## Crystals that contain silver: net spin moments per atom

Here we list 10 crystals that contain silver together with their net spin moments per atom. The values are results of PBE+U calculations that we run in VASP 6.6.1. Unlike the other values, the mean atomic mass follows directly from the formula.

```
crystal,net moment per atom (μB),mean atomic mass (u)
FeCo4AgO8 (R3m),0.07,37.67
VCrAg2O4 (P2/c),0.00,47.83
VCdAgF6 (P-31c),0.22,42.80
MnAgSnO4 (Pmc2_1),0.00,49.36
CsCo4Ag3F12 (Amm2),0.00,46.01
FeAgPbF6 (P-31c),0.00,53.88
V9Ag2O19 (C2/m),0.30,32.61
Co2Ag2Si2O7 (Ama2),0.00,38.60
V9Ag3O16 (P-4m2),0.57,37.07
V2AgF7 (C2/c),0.40,34.27
```

With 37.67 u and 37.07 u, FeCo4AgO8 and V9Ag3O16 hardly differ in mean atomic mass. Their net spin moments per atom, 0.07 μB and 0.57 μB, differ clearly. The table shows a tendency for net spin moment per atom to fall where mean atomic mass rises. Compare V9Ag3O16 with V9Ag2O19: V9Ag3O16 has the higher mean atomic mass, 37.07 u against 32.61 u, while its net spin moment per atom of 0.57 μB is larger than the 0.30 μB of V9Ag2O19. The 5 crystals that contain vanadium have a mean net spin moment per atom of 0.30 μB, the others one of 0.01 μB.